The following table contains calculated values of the maximum zone-centre phonon frequency without LO shift, mean nearest-neighbour distance and minimum optical phonon frequency for 14 crystals that contain tin. The calculations were performed in MACE with MACE-MPA-0.

```
crystal,structure,"max. phonon at Γ, no LO shift (cm⁻¹)",mean nearest-neighbour distance (Å),min. optical phonon at Γ (cm⁻¹)
ZrGe2SnO6,Fm-3m,861.3,2.2018,-262
Sn2Sb2O7,Fd-3m,693.2,2.1402,-209
Sr2NbSnO6,P4/mmm,596.0,2.2169,-141
SrCuSnO4,I4mm,587.0,2.0944,-121
FeSn2H6,Fm-3m,1536.7,1.8328,-97
Ni4CuAg7Sn4,Pm,186.4,2.7009,31
HgSnCO,R3m,559.0,2.0822,39
MgSnPbTe3,P3m1,199.0,3.1228,42
Cu3Ag3Sn2,Pm,158.3,2.7710,46
Ba4Zr3SnO12,P4/mmm,706.1,2.2876,56
Mg2HfSn2O8,C2/m,665.5,2.0501,58
CdSnSeS,R3m,182.8,2.8422,63
Zr2Hf2SnO10,R-3m,605.0,2.2081,71
ZnBeSn2As4,I-42m,484.9,2.4049,72
```

The data indicate that maximum zone-centre phonon frequency without LO shift and mean nearest-neighbour distance tend to move in opposite directions. A higher maximum zone-centre phonon frequency without LO shift is mostly accompanied by a smaller mean nearest-neighbour distance. The tendency is not followed by Ba4Zr3SnO12 and HgSnCO. Here Ba4Zr3SnO12 has the higher maximum zone-centre phonon frequency without LO shift, 706.1 cm⁻¹ compared with 559.0 cm⁻¹, while its mean nearest-neighbour distance of 2.2876 Å is larger than the value of 2.0822 Å for HgSnCO. The largest mean nearest-neighbour distance in the table belongs to MgSnPbTe3 (3.1228 Å). The smallest belongs to FeSn2H6 (1.8328 Å). Negative values in the phonon frequency table should be read as imaginary frequencies. Their presence means that the structure, as given, is not stable.